Calculated net spin moments per atom for crystals that contain fluorine

For 11 crystals that contain fluorine we calculated the net spin moments per atom with r2SCAN in VASP, and the results are gathered in the table below. The geometries were taken from an earlier relaxation with PBE+U. While the other values are calculated, the mean atomic mass is read off from the composition given by the formula.

| crystal | mean atomic mass (u) | net moment per atom (μB) |
|---|---|---|
| Na5VF8 (R-3m) | 23 | 0.00 |
| K2TiFe3F12 (C2/m) | 29 | 0.22 |
| GaFeF5 (Cmcm) | 32 | 0.00 |
| RbK2Fe2F7 (I4/mmm) | 34 | 0.00 |
| Sr2CrCuF9 (P2_1) | 36 | 0.15 |
| Cs2NaNi3F12 (C2/m) | 38 | 0.06 |
| NaMn2PbF9 (C2/c) | 39 | 0.62 |
| CsNiSnF7 (Cmcm) | 44 | 0.20 |
| Cs2RbCo2F9 (P6_3/mmc) | 46 | 0.57 |
| TlNi2PbF9 (C2/c) | 54 | 0.00 |
| CoHgF4 (Pbcn) | 56 | 0.00 |

Knowing the mean atomic mass of a crystal here does not tell you much about its net spin moment per atom, since the two are not related in any obvious way.